# Calculated band gap, ionisation energy and surface energy for a set of films with (100) faces

Gathered in the table are 17 films with (100) faces, together with their band gap, ionisation energy and surface energy as calculated with Quantum ESPRESSO using LDA.

```
crystal          crystal structure    film  band gap (eV)  ionisation energy (eV)  surface energy (J/m²)
MgZn2O3(100)                  C2/m  13.4 Å          0.553                   4.917                   2.06
Li3AlGa2O6(100)               C2/m   4.3 Å          2.229                   5.208                   1.83
LiZrSiP(100)                P4/nmm   3.5 Å          0.375                   3.978                   1.72
HfO2(100)                 P4_2/nmc  14.1 Å          3.802                   5.970                   1.58
SiGeO4(100)                 Pmn2_1   5.5 Å          2.991                   8.302                   1.52
HfTiO4(100)                P-42_1m   9.3 Å          3.043                   7.879                   1.31
Sr2HfTiO6(100)                I4/m   5.5 Å          3.639                   5.692                   1.25
SrTiO3(100)                 I4/mcm   5.4 Å          3.251                   5.842                   1.21
HfSnO4(100)                   Cmmm   6.7 Å          1.776                   7.969                   1.09
Zr2TeSO2(100)                 P2_1  11.6 Å          0.951                   5.516                   1.08
GaCu2BSe4(100)                 I-4  13.3 Å          0.340                   5.498                   1.06
GaAlP2(100)                  P-4m2  17.3 Å          0.931                   5.635                   1.05
AlGaO3(100)                   C2/m  11.5 Å          3.265                   7.059                   0.92
In3SbAsP(100)                 Imm2   8.6 Å          0.586                   4.842                   0.60
BaCuTeF(100)                P4/nmm   6.5 Å          0.733                   3.183                   0.57
In4Se3(100)                   Pnnm  12.1 Å          0.156                   4.524                   0.47
ZnHg4Te5(100)                 Imm2   4.5 Å          1.398                   5.168                   0.25
```

The highest ionisation energy in the set belongs to SiGeO4(100) (8.302 eV), and the lowest to BaCuTeF(100) (3.183 eV). On the whole, the ionisation energy and the band gap rise together: where the ionisation energy is higher, the band gap is usually larger too. A counterexample is provided by HfSnO4(100), whose ionisation energy is higher than that of Sr2HfTiO6(100) (7.969 eV against 5.692 eV) while its band gap is smaller (1.776 eV against 3.639 eV). Sr2HfTiO6(100) and GaAlP2(100) have nearly the same ionisation energy, 5.692 eV and 5.635 eV, but clearly different band gaps, 3.639 eV and 0.931 eV.